## Volume per atom and band gap of crystals of two elements

Here are 14 crystals of two elements. The columns show volume per atom and band gap. These are calculated values. The method is r2SCAN+D4, and the program is the unnamed code. The mean atomic mass is not a calculated result. It follows from the formula.

```
crystal    structure  volume per atom (Å³)  mean atomic mass (u)  band gap (eV)
LaHg       CsCl type                 29.35                169.75            0.0
InN      zinc blende                 15.49                 64.41            0.0
Ag2S        P4_32_12                 19.80                 82.60            0.2
Cu2S        P4_32_12                 14.34                 53.05            0.9
GaAs     zinc blende                 22.47                 72.32            1.1
HgF2        fluorite                 14.13                 79.53            1.5
ZnTe             R3m                 28.23                 96.49            1.9
GaN         P6_3/mmc                 11.07                 41.87            2.0
ZnS           P6_3mc                 19.35                 48.72            2.8
CaH2            Pnma                 11.67                 14.03            3.5
CdF2        fluorite                 12.95                 50.14            3.8
ZnF2            Pbcn                 11.25                 34.46            4.4
CaBr2           Pnnm                 32.45                 66.63            5.1
AlCl3           C2/m                 22.37                 33.33            5.9
```

The mean atomic mass and the band gap tend to move in opposite directions. A higher mean atomic mass usually comes with a smaller band gap. ZnTe and InN break this trend. ZnTe has the higher mean atomic mass of the two, 96.49 u against 64.41 u. Yet its band gap is larger: 1.9 eV against 0.0 eV. CaBr2 and GaN break the tendency too. CaBr2 has the higher mean atomic mass, with 66.63 u against 41.87 u. Yet its band gap is larger. It is 5.1 eV, against 2.0 eV for GaN.